Using the unnamed code with PBE, we calculated the minimum direct gap and surface energy of 7 films with (10-10) faces that contain sulfur. Here are the numbers.

```
crystal               crystal structure    film  minimum direct gap (eV)  surface energy (J/m²)
Cd6TeSe2S3(10-10)                  P31m   6.5 Å                      1.8                  0.268
Mg6Te2SeS3(10-10)                  P31m   6.4 Å                      2.7                  0.362
CdS(10-10)                     wurtzite  18.1 Å                      1.3                  0.326
Mg2Zn3SnSe3S3(10-10)               P31m  18.1 Å                      1.3                  0.190
KBiS2(10-10)                       R-3m   4.8 Å                      0.5                  0.350
Zn3Cd3TeSe3S2(10-10)               P31m  18.9 Å                      1.3                  0.245
ZnS(10-10)                       P6_3mc   4.4 Å                      0.7                  0.734
```

For this set of crystals, knowing the minimum direct gap tells us little about the surface energy. Among the 4 crystals that contain selenium, the mean surface energy comes to 0.266 J/m². The other crystals reach a mean of 0.470 J/m². Looking at the surface energy, ZnS(10-10) comes out on top with 0.734 J/m², and Mg2Zn3SnSe3S3(10-10) comes last with 0.190 J/m².